## Calculated maximum atomic spin moments of crystals that contain aluminium

Calculations with PBEsol in GPAW gave maximum atomic spin moments for 7 crystals that contain aluminium. The results are listed below. The mean atomic mass is not a calculated result. It follows from the formula.

| crystal | structure | max. spin moment of an atom (μB) | mean atomic mass (u) |
|---|---|---|---|
| AlCoCu | Fmmm | 1.2 | 49.8 |
| AlCo | Cm | 0.5 | 43.0 |
| NbMn2Al | Heusler | 1.1 | 57.4 |
| Al2CoRh | P4/mmm | 0.2 | 54.0 |
| ZrAlFe4 | F-43m | 1.6 | 56.9 |
| Al4FeHgSe8 | F-43m | 3.1 | 71.2 |
| Mn2AlB | Pmn2_1 | 2.0 | 36.9 |

Sorting by mean atomic mass gives no clear order in the maximum atomic spin moment. The maximum atomic spin moment is largest for Al4FeHgSe8 (3.1 μB) and smallest for Al2CoRh (0.2 μB). Of the crystals in the table, 3 contain cobalt. Mean maximum atomic spin moment of this group: 0.6 μB. Mean maximum atomic spin moment of the others: 2.0 μB.